Films with (001) faces: density of states near the Fermi level and work function

For 12 films with (001) faces, the density of states near the Fermi level and work function were calculated with PBE+rVV10L using VASP 6.6.1. The results are collected in the following table. All calculations start from geometries relaxed with PBE.

| crystal | crystal structure | film | DOS within 0.2 eV of the Fermi level (states/eV per atom) | work function (eV) |
|---|---|---|---|---|
| ScSb(001) | rock salt | 17.6 Å | 0.2 | 4.361 |
| SrSi(001) | Cmcm | 16.2 Å | 0.3 | 2.849 |
| Al2Cu2Pt(001) | – | 13 Å, Cu at the surface | 0.3 | 3.876 |
| Al6Cu4Ag2Pt3(001) | – | 13 Å, Ag at the surface | 0.3 | 3.788 |
| In(001) | fcc | 14.4 Å | 0.4 | 3.973 |
| PdSe2(001) | Pa-3 | 12.5 Å | 0.5 | 4.976 |
| TiN(001) | rock salt | 4.3 Å | 0.6 | 2.742 |
| TiAl3Ga(001) | – | 10 Å, Ga at the surface | 0.6 | 4.119 |
| TiAl3Pt(001) | – | 10 Å, Pt at the surface | 0.8 | 4.798 |
| NbCrP(001) | Pnma | 3.7 Å | 1.0 | 4.191 |
| AlCo(001) | P2_13 | 6.9 Å | 1.2 | 4.548 |
| Fe(001) | bcc | 4.3 Å | 1.2 | 3.861 |

For these crystals, knowing the work function gives little indication of the density of states near the Fermi level. With values of 3.876 eV and 3.861 eV, Al2Cu2Pt(001) and Fe(001) hardly differ in work function. Their density of states near the Fermi level, however, is 0.3 states/eV per atom and 1.2 states/eV per atom respectively.